**Calculated minimum direct gap, volume per atom and effective electron mass for crystals of space group C2/m**

We calculated the minimum direct gap, volume per atom and effective electron mass of 7 crystals of space group C2/m with r2SCAN, using VASP. The results are summarized in the table. The mean atomic mass comes from the formula of each crystal rather than from the calculations.

| crystal | mean atomic mass (u) | minimum direct gap (eV) | volume per atom (Å³) | electron mass (mₑ) |
|---|---|---|---|---|
| HfNbO4 | 55.90 | 0.5 | 13.76 | 1.456 |
| AlGa2Au3O6 | 71.11 | 0.9 | 11.76 | 0.446 |
| Cd2Sn3O8 | 54.53 | 1.8 | 13.68 | 0.238 |
| Ge3SnO8 | 38.72 | 2.0 | 10.01 | 0.238 |
| LaAlAg2O4 | 55.70 | 2.0 | 14.91 | 0.458 |
| ScAlCu2O4 | 32.88 | 2.3 | 11.38 | 0.671 |
| Tl2CO3 | 78.13 | 3.0 | 17.30 | 0.499 |

The volume per atom is largest for Tl2CO3 and smallest for Ge3SnO8, with values of 17.30 Å³ and 10.01 Å³. In most cases, a crystal whose mean atomic mass is higher also has a larger volume per atom. Compare AlGa2Au3O6 with LaAlAg2O4: the mean atomic mass is 71.11 u for AlGa2Au3O6 and 55.70 u for LaAlAg2O4, so AlGa2Au3O6 has the higher mean atomic mass. Its volume per atom, however, is smaller, 11.76 Å³ against 14.91 Å³.